## Crystals of space group P4/mmm and their calculated maximum zone-centre phonon frequency without LO shift, bulk modulus and minimum optical phonon frequency

In a series of unnamed-code calculations with HSE06, the maximum zone-centre phonon frequency without LO shift, bulk modulus and minimum optical phonon frequency were determined for 17 crystals of space group P4/mmm, and the table summarizes the outcome.

```
crystal   max. phonon at Γ, no LO shift (cm⁻¹)  bulk modulus (GPa)  min. optical phonon at Γ (cm⁻¹)
InNi2Au                                    219              156.93                              100
VMo7                                       295              281.35                              157
Y3Zn2Ag                                    148               63.27                               75
Y3Zn2Au                                    157               69.31                               64
Ta3In                                      187              171.17                              113
Al3Rh2Ru                                   405              219.74                              122
La2CuAg                                    107               50.39                               62
In5Ag                                      109               43.24                               15
La2CuAu                                    113               58.33                               62
In4NiPd                                    181               88.59                               80
NbVMo2                                     289              240.85                              199
GaRh5P                                     356              247.03                              105
Y3Zn2Cu                                    154               63.12                               75
Al3NiCu2                                   366              137.42                              119
NbMoSi4                                    424              206.86                              192
NiPt2Sn                                    199              211.61                               86
TiAlPt2                                    364              212.32                               80
```

The bulk modulus of VMo7, 281.35 GPa, is the highest in the set, whereas that of In5Ag, 43.24 GPa, is the lowest. Crystals with a higher bulk modulus tend to have a higher minimum optical phonon frequency as well, although the trend is not strict. Not all crystals follow the trend, as GaRh5P and NbMoSi4 show. The bulk modulus is higher for GaRh5P (247.03 GPa versus 206.86 GPa), but the minimum optical phonon frequency of GaRh5P, 105 cm⁻¹, is lower than that of NbMoSi4, 192 cm⁻¹. The same kind of deviation also occurs for TiAlPt2 relative to Al3NiCu2, where a higher bulk modulus (212.32 GPa versus 137.42 GPa) is accompanied by a minimum optical phonon frequency that is lower (80 cm⁻¹ versus 119 cm⁻¹). For the 3 crystals that contain silver, the mean bulk modulus is 52.30 GPa, and for all other crystals in the table it is 168.90 GPa.